Band gaps of crystals that contain oxygen from calculation

We calculated the band gaps of 8 crystals that contain oxygen with LDA in GPAW 26.7.0. The results are collected in the table. All calculations start from structures relaxed with PBE. The mean atomic mass is derived from the composition and does not depend on the calculations.

```
crystal             band gap (eV)  mean atomic mass (u)
LaNbO4 (P-4m2)               1.30                  49.3
MgZn2O3 (Imm2)               1.36                  33.8
Zr3Ti2Pb5O15 (R3m)           2.65                  65.8
Li2ZrMoO6 (R3)               2.56                  29.7
Zr2TiPb3O9 (P3m1)            2.79                  66.4
NaInO (P4/mmm)               0.00                  51.3
NiO (R-3m)                   0.41                  37.3
HfTaO4 (R-3m)                0.00                  70.6
```

Averaged over the 3 crystals that contain zirconium, the band gap is 2.67 eV, compared with 0.61 eV for the rest. Within this set, knowing the mean atomic mass of a crystal says little about its band gap.